## Mean nearest-neighbour distance and bulk modulus for a set of crystals with the half-Heusler structure

This table gives calculated values of the mean nearest-neighbour distance and bulk modulus for 12 crystals with the half-Heusler structure. All values come from PBE calculations run in VASP.

<table>
<tr><th>crystal</th><th>mean nearest-neighbour distance (Å)</th><th>bulk modulus (GPa)</th></tr>
<tr><td>ZrPtGe</td><td>2.686</td><td>145</td></tr>
<tr><td>CoPtSi</td><td>2.423</td><td>201</td></tr>
<tr><td>CdCuSb</td><td>2.766</td><td>68</td></tr>
<tr><td>NiPtSi</td><td>2.431</td><td>188</td></tr>
<tr><td>AlInCu</td><td>2.639</td><td>74</td></tr>
<tr><td>ScAuGe</td><td>2.721</td><td>96</td></tr>
<tr><td>LiMgBi</td><td>2.839</td><td>34</td></tr>
<tr><td>NiPdSi</td><td>2.424</td><td>161</td></tr>
<tr><td>LiAgSe</td><td>2.712</td><td>46</td></tr>
<tr><td>LiCdAs</td><td>2.746</td><td>47</td></tr>
<tr><td>LiMgAl</td><td>2.726</td><td>32</td></tr>
<tr><td>AlInAu</td><td>2.757</td><td>78</td></tr>
</table>

The mean nearest-neighbour distance ranges from 2.423 Å for CoPtSi to 2.839 Å for LiMgBi. As a tendency, a crystal with a larger mean nearest-neighbour distance has a lower bulk modulus. Not every pair fits. Take AlInAu (mean nearest-neighbour distance 2.757 Å, bulk modulus 78 GPa) and LiAgSe (mean nearest-neighbour distance 2.712 Å, bulk modulus 46 GPa): AlInAu has the larger mean nearest-neighbour distance, yet its bulk modulus is higher.